## Crystals that contain aluminium, calculated maximum zone-centre phonon frequency without LO shift, formation energy, bulk modulus and shear modulus

Values of maximum zone-centre phonon frequency without LO shift, formation energy, bulk modulus and shear modulus are given for 11 crystals that contain aluminium. All were obtained from PET-OMat-S calculations performed with UPET. Some of the crystals considered exist only on paper, and calculations of this type do not show whether all of them can be produced.

| crystal | structure | max. phonon at Γ, no LO shift (cm⁻¹) | formation energy (eV/atom) | bulk modulus (GPa) | shear modulus (GPa) |
|---|---|---|---|---|---|
| Al3CoCu2 | P4/mmm | 367.03 | −0.343 | 133.4 | 51 |
| AlGa4As5 | I-4 | 333.71 | −0.360 | 60.8 | 39 |
| AlRe2B2 | Cmmm | 739.05 | −0.206 | 286.6 | 124 |
| Al3Rh5 | Cmmm | 358.18 | −0.743 | 196.6 | 79 |
| ZnAlAsS | R3m | 393.98 | −0.651 | 64.5 | 36 |
| TiAl5Co | P4/mmm | 368.37 | −0.437 | 106.6 | 70 |
| Li2AlAg | Heusler | 382.82 | −0.166 | 42.0 | 16 |
| Al2GaIn2N5 | C2 | 684.42 | −0.639 | 153.8 | 87 |
| Al2GaAs3 | P-3m1 | 239.10 | −0.126 | 73.8 | 30 |
| Al4Ga3As2N5 | R3m | 790.40 | −0.788 | 61.2 | 42 |
| AlCo2Ni | P2_1/m | 355.01 | −0.212 | 159.7 | 78 |

In general, the bulk modulus is higher where the shear modulus is higher. AlGa4As5 and Al2GaAs3 are one exception. AlGa4As5 has the higher shear modulus of the two, 39 GPa compared with 30 GPa, while its bulk modulus, 60.8 GPa, is lower than that of Al2GaAs3, 73.8 GPa.